## Elastic constant C44 and Poisson's ratio of crystals that contain tungsten

For 9 crystals that contain tungsten, the table gives the elastic constant C44 and Poisson's ratio as calculated with PET-OMat-S in UPET.

| crystal | C44 (GPa) | Poisson's ratio |
|---|---|---|
| Al10CuW (R-3) | 20.28 | 0.36 |
| Nb5WMo4 (P4/mmm) | 39.93 | 0.38 |
| Ti2CuW (P4/mmm) | 44.45 | 0.36 |
| WMoN2 (I4mm) | 60.50 | 0.29 |
| NbWMo2 (Heusler) | 86.95 | 0.32 |
| Nb3W5 (R32) | 100.31 | 0.36 |
| NbReW2 (P4mm) | 120.76 | 0.30 |
| W5Mo3 (R32) | 150.41 | 0.31 |
| NbVWSi6 (I4mm) | 166.86 | 0.21 |

On the whole, the elastic constant C44 is lower where the Poisson's ratio is higher. Compare Nb3W5 and WMoN2: the Poisson's ratio of Nb3W5 is higher (0.36 against 0.29), but its elastic constant C44 is higher (100.31 GPa against 60.50 GPa). NbVWSi6 tops the table in elastic constant C44 with 166.86 GPa, while Al10CuW is at the bottom with 20.28 GPa.